**Minimum direct gaps for a set of crystals of space group Cmcm**

The table below lists the minimum direct gaps of 9 crystals of space group Cmcm, as calculated with GLLB-SC in GPAW 26.7.0. All structures used here had been relaxed beforehand, with rev-vdW-DF2. It should be kept in mind that the mean atomic mass depends only on the formula and is not a computed result.

| crystal | minimum direct gap (eV) | mean atomic mass (u) |
|---|---|---|
| GeTe | 0.94 | 100 |
| PbSe | 1.62 | 143 |
| InBr | 2.14 | 97 |
| TlI | 3.48 | 166 |
| SnSe | 0.72 | 99 |
| AlIn2N3 | 1.55 | 50 |
| GeS | 1.46 | 52 |
| AlB2N3 | 4.78 | 15 |
| MoO3 | 2.02 | 36 |

When the minimum direct gap is compared with the mean atomic mass, no consistent pattern is found for these crystals.